# Calculated band gap, ionisation energy, electron affinity and surface energy of films with (010) faces that contain chlorine

For 10 films with (010) faces that contain chlorine, the band gap, ionisation energy, electron affinity and surface energy were calculated with PBEsol using GPAW. The results are tabulated below.

| crystal | crystal structure | film | band gap (eV) | ionisation energy (eV) | electron affinity (eV) | surface energy (J/m²) |
|---|---|---|---|---|---|---|
| TlBiCl4(010) | Cmmm | 20.2 Å | 1.66 | 6.5 | 4.85 | 0.029 |
| Na2MnCl4(010) | Pbam | 17.6 Å | 1.78 | 5.1 | 3.31 | 0.263 |
| Li2AgCl3(010) | Immm | 10.5 Å | 2.95 | 5.8 | 2.84 | 0.165 |
| ZnCl2(010) | Pna2_1 | 15.6 Å | 3.42 | 7.4 | 3.95 | 0.342 |
| Rb2K3Cl5(010) | C2/m | 10.7 Å | 4.32 | 5.5 | 1.20 | 0.199 |
| Li4BrCl3(010) | C2/m | 5.5 Å | 4.34 | 6.1 | 1.80 | 0.393 |
| SrCl2(010) | Pnnm | 16.6 Å | 4.93 | 7.5 | 2.59 | 0.297 |
| K3Na2Cl5(010) | Immm | 6.1 Å | 4.98 | 6.3 | 1.36 | 0.122 |
| CsHClF(010) | Ima2 | 3.4 Å | 5.04 | 6.6 | 1.52 | 0.126 |
| CaCl2(010) | Pnnm | 9.6 Å | 5.28 | 7.8 | 2.54 | 0.280 |

The band gap was largest for CaCl2(010), with 5.28 eV, and smallest for TlBiCl4(010), with 1.66 eV. In general, the electron affinity was smaller where the band gap was larger. Against this, CaCl2(010) had a larger band gap than Rb2K3Cl5(010) (5.28 eV and 4.32 eV), while its electron affinity was larger (2.54 eV and 1.20 eV).